Crystals of space group P4mm that contain arsenic compared by elastic constant C12, Debye temperature, elastic constant C33 and maximum zone-centre phonon frequency without LO shift

Calculations with PET-OMat-S in UPET 0.3.1 gave the elastic constant C12, Debye temperature, elastic constant C33 and maximum zone-centre phonon frequency without LO shift of the 6 crystals of space group P4mm that contain arsenic in this table.

\begin{tabular}{lrrrr}
\hline
crystal & C12 (GPa) & elastic Debye temperature (K) & C33 (GPa) & max. phonon at Γ, no LO shift (cm⁻¹) \\
\hline
Ru4AsP & 155 & 391.29 & 493 & 444.5 \\
Co2Cu2AsP & 156 & 262.26 & 242 & 409.2 \\
Mn2Cu2AsP & 54 & 330.89 & 201 & 371.0 \\
Cr2Cu2AsP & 79 & 395.21 & 198 & 354.5 \\
Ca2Hg2SbAs & 10 & 150.86 & 87 & 196.8 \\
CsLu2AsC & 41 & 164.47 & 37 & 361.7 \\
\hline
\end{tabular}

The maximum zone-centre phonon frequency without LO shift ranges from 196.8 cm⁻¹ for Ca2Hg2SbAs to 444.5 cm⁻¹ for Ru4AsP. Where the elastic constant C33 is higher, the maximum zone-centre phonon frequency without LO shift tends to be higher as well. An exception: Cr2Cu2AsP has a higher elastic constant C33 than CsLu2AsC (198 GPa against 37 GPa), and still its maximum zone-centre phonon frequency without LO shift of 354.5 cm⁻¹ is lower than that of CsLu2AsC, 361.7 cm⁻¹.